### Comparison of mean nearest-neighbour distance and maximum zone-centre phonon frequency without LO shift across crystals that contain indium

Listed below are 19 crystals that contain indium with their mean nearest-neighbour distance and maximum zone-centre phonon frequency without LO shift. All values were computed with MACE-MPA-0 using MACE 0.3.16.

| crystal | structure | mean nearest-neighbour distance (Å) | max. phonon at Γ, no LO shift (cm⁻¹) |
|---|---|---|---|
| InAu | P4/mmm | 3.0417 | 83 |
| InAuTe2 | R3m | 2.7709 | 168 |
| In5Au2Sb7 | R3m | 2.8038 | 175 |
| In3Ni4Ag3 | P2/m | 2.6127 | 208 |
| GaInCu2Pd2 | P-6m2 | 2.5850 | 235 |
| In3AsP2 | Cm | 2.5971 | 317 |
| InCdS2Cl | P2/m | 2.6009 | 328 |
| Al2In5As5P2 | R3m | 2.5622 | 334 |
| Al2In3As3P2 | R3m | 2.5110 | 404 |
| Al3In2As4P | Cm | 2.4712 | 404 |
| Sc6ZnInC2 | P4/mmm | 2.4361 | 448 |
| InAg5BiO6 | P312 | 2.1735 | 448 |
| GaInSbN | R3m | 2.1991 | 465 |
| YIn3N4 | Cmmm | 2.3614 | 511 |
| ScInO2 | P6_3/mmc | 2.1623 | 533 |
| YAl2InN4 | I-4m2 | 2.0433 | 612 |
| AlGaIn2O6 | R3 | 1.9773 | 631 |
| Ga3InO6 | Cm | 1.9066 | 703 |
| InBO3 | R-3c | 1.5492 | 1171 |

Crystals with a higher maximum zone-centre phonon frequency without LO shift tend to have a smaller mean nearest-neighbour distance. Compare InCdS2Cl and GaInCu2Pd2. The maximum zone-centre phonon frequency without LO shift is higher for InCdS2Cl (328 cm⁻¹) than for GaInCu2Pd2 (235 cm⁻¹), while the mean nearest-neighbour distance is larger for InCdS2Cl (2.6009 Å) than for GaInCu2Pd2 (2.5850 Å). Of all entries, InAu has the largest mean nearest-neighbour distance, at 3.0417 Å. InBO3 has the smallest, at 1.5492 Å.